Calculated effective electron mass and band gap of crystals of two elements

This table contains 9 crystals of two elements. Their effective electron mass and band gap were computed with HSE06 in VASP. The crystal structures had previously been relaxed with r2SCAN+rVV10.

```
crystal  structure  electron mass (mₑ)  band gap (eV)
CO2           Cmce               0.709          8.443
PbS2        P6_3mc               0.307          0.736
BP        P6_3/mmc               0.423          1.192
PtS2        P6_3mc               0.326          1.546
ZrS2        P6_3mc               0.729          1.783
BN           P-6m2               0.749          5.680
MgS           Cmcm               0.502          3.895
CS2           Pa-3               1.940          4.080
Se2C          Pa-3               1.629          3.191
```

In most cases, the band gap is larger where the effective electron mass is larger. One departure is seen for Se2C, whose effective electron mass of 1.629 mₑ is larger than the 0.709 mₑ of CO2, while its band gap of 3.191 eV is smaller than the 8.443 eV of CO2.